## Table of effective electron mass and minimum direct gap for crystals that contain strontium

Calculations with TPSS in VASP 6.6.1 were carried out for 6 crystals that contain strontium, and the resulting effective electron mass and minimum direct gap are tabulated below. The calculations were based on structures previously relaxed with r2SCAN.

| crystal | electron mass (mₑ) | minimum direct gap (eV) |
|---|---|---|
| Sr2HfPbO6 (P4/mmm) | 0.2 | 1.499 |
| Sr2In2O5 (Ima2) | 0.3 | 1.131 |
| BaSrTiPbO6 (Pmm2) | 0.5 | 1.918 |
| Sr2NbBiO6 (I4/m) | 0.6 | 2.232 |
| Sr2Ti3PbO9 (P4/mmm) | 0.6 | 2.191 |
| Ba2SrTi3O9 (Cm) | 0.8 | 2.462 |

Among the crystals listed, the minimum direct gap is largest for Ba2SrTi3O9 at 2.462 eV and smallest for Sr2In2O5 at 1.131 eV. The effective electron mass mostly increases along with the minimum direct gap. An exception is Sr2HfPbO6: its minimum direct gap is larger than that of Sr2In2O5 (1.499 eV against 1.131 eV), yet its effective electron mass is smaller (0.2 mₑ against 0.3 mₑ). For the 3 crystals that contain titanium, the minimum direct gap averages 2.190 eV. The remaining crystals average 1.621 eV.